**Calculated mean nearest-neighbour distance and surface energy, films that contain carbon**

The following table holds mean nearest-neighbour distance and surface energy of 11 films that contain carbon, as computed with MACE-MPA-0 in MACE 0.3.16.

```
crystal          crystal structure   film  mean nearest-neighbour distance (Å)  surface energy (J/m²)
Si3C(11-20)                   P3m1  6.7 Å                               1.9871                    0.9
TaVC2(10-10)                  R-3m  4.4 Å                               2.0216                    3.0
HfMoCN(11-20)                 P3m1  4.4 Å                               2.0415                    2.2
Ti2C(110)                    Fd-3m  4.3 Å                               2.0594                    2.0
Si3Ge5C2(11-20)                R3m  3.6 Å                               2.0606                    0.5
TaNbCN(11-20)                  R3m  6.3 Å                               2.0958                    2.3
ZrHf2CN2(10-10)              P-3m1  8.4 Å                               2.1535                    2.7
HfTaNbC3(11-20)               P3m1  9.5 Å                               2.1700                    2.8
In2CS(11-20)                  P3m1  3.8 Å                               2.2057                    0.5
ScAlTeC(11-20)                 R3m  3.8 Å                               2.2160                    0.2
Hf2TaC3(001)                I4/mmm  6.9 Å                               2.2584                    2.1
```

The mean nearest-neighbour distance does not follow the surface energy in any clear way here. For the mean nearest-neighbour distance, Hf2TaC3(001) leads the table with 2.2584 Å, and Si3C(11-20) comes last with 1.9871 Å.